Computed maximum atomic spin moment and band gap on the k-point mesh for crystals that contain silver

For 6 crystals that contain silver, the table gives the maximum atomic spin moment and band gap on the k-point mesh as r2SCAN calculations in VASP 6.6.1 yield them. We take the geometries from an earlier relaxation with PBE+U. A gap below 0.1 eV counts as zero. The formula alone determines the mean atomic mass, so this column is not a calculated result.

```
crystal              max. spin moment of an atom (μB)  mean atomic mass (u)  gap on the k-point mesh (eV)
V4Fe3AgO12 (R-3)                                  3.6                 33.56                           0.0
Cr3AgO2F6 (P2_1/c)                                2.9                 34.15                           1.4
MnCr2Ag6F18 (P-3m1)                               2.9                 42.52                           0.0
VCdAgF6 (P-31c)                                   1.9                 42.80                           1.1
VCuAg6F12 (R-3)                                   1.6                 49.48                           0.0
KVAgO3 (Cmcm)                                     1.0                 40.98                           1.0
```

We find no clear connection between the maximum atomic spin moment and the band gap on the k-point mesh among these crystals.